For 12 crystals of three elements, we collect here the density and mean nearest-neighbour distance as calculated with PET-OMAD-S+D3(BJ) using UPET 0.3.1. The mean atomic mass in the table requires no calculation, since it follows from the formula.

```
crystal      structure  mean atomic mass (u)  density (g/cm³)  mean nearest-neighbour distance (Å)
ScAl5N6            R32                  22.0            3.599                               1.9151
Mg3ZnO4           Pmmm                  25.3            4.545                               2.0897
CaAl2S4         spinel                  31.8            2.621                               2.4537
AlGa3P4          P-43m                  45.0            3.802                               2.3364
AlInP2          Pmn2_1                  50.9            3.817                               2.3843
Mg4AsBr5         P-62m                  57.2            3.461                               2.5898
LiGaSe2          P-3m1                  58.7            5.409                               2.5953
ZnGa2Se4           I-4                  74.4            5.501                               2.4067
W3SeS5              Cm                  87.9            8.644                               2.4003
TiPtSi    half-Heusler                  90.3            9.296                               2.5052
Cd2TeS            P3m1                  96.1            5.656                               2.5944
Cd4Te3S          P-43m                 108.1            5.875                               2.6228
```

The highest density in the table belongs to TiPtSi (9.296 g/cm³), and the lowest to CaAl2S4 (2.621 g/cm³). There is a general trend for the density to be higher where the mean atomic mass is higher. Not every crystal follows this pattern. Compare Mg4AsBr5 and Mg3ZnO4, whose mean atomic mass values are 57.2 u and 25.3 u, respectively. Although the mean atomic mass of Mg4AsBr5 is higher, its density (3.461 g/cm³) is lower than that of Mg3ZnO4 (4.545 g/cm³). Comparing Mg4AsBr5 with Mg3ZnO4, the first has the heavier atoms and yet the lower density. This is entirely down to the larger volume per atom, 27.430 Å³ against 9.240 Å³, since density is mean atomic mass over volume per atom. Taken as a group, the 4 crystals that contain aluminium show a mean density of 3.460 g/cm³. For the remaining crystals the mean is 6.048 g/cm³.